# Calculated ionisation energy, electron affinity and band gap for films that contain sulfur

The table below lists the ionisation energy, electron affinity and band gap of 6 films that contain sulfur, all calculated with revPBE in SIESTA. Before these calculations, all structures were relaxed with PBE.

```
crystal,crystal structure,film,ionisation energy (eV),electron affinity (eV),band gap (eV)
Zn2CdSeS2(100),Imm2,6.0 Å,5.60,3.35,2.25
LaSO(110),Cmce,8.2 Å,3.43,1.38,2.04
Pb2SeS(110),P4/mmm,12.2 Å,4.38,3.10,1.27
KMnS2(001),C2/c,4.9 Å,3.61,2.63,0.98
Mn2HgS3(100),Imm2,4.1 Å,4.41,3.88,0.52
Pb4SeS3(10-10),R-3m,6.2 Å,4.40,4.07,0.33
```

In general, the electron affinity rises with the ionisation energy, though not in every case. One departure concerns Zn2CdSeS2(100) and Pb4SeS3(10-10). The ionisation energy is 5.60 eV for Zn2CdSeS2(100) and 4.40 eV for Pb4SeS3(10-10), while the electron affinity is 3.35 eV and 4.07 eV respectively, so the electron affinity of Zn2CdSeS2(100) is smaller despite the higher ionisation energy. The 3 crystals that contain selenium have a mean ionisation energy of 4.79 eV, compared with 3.82 eV for the others.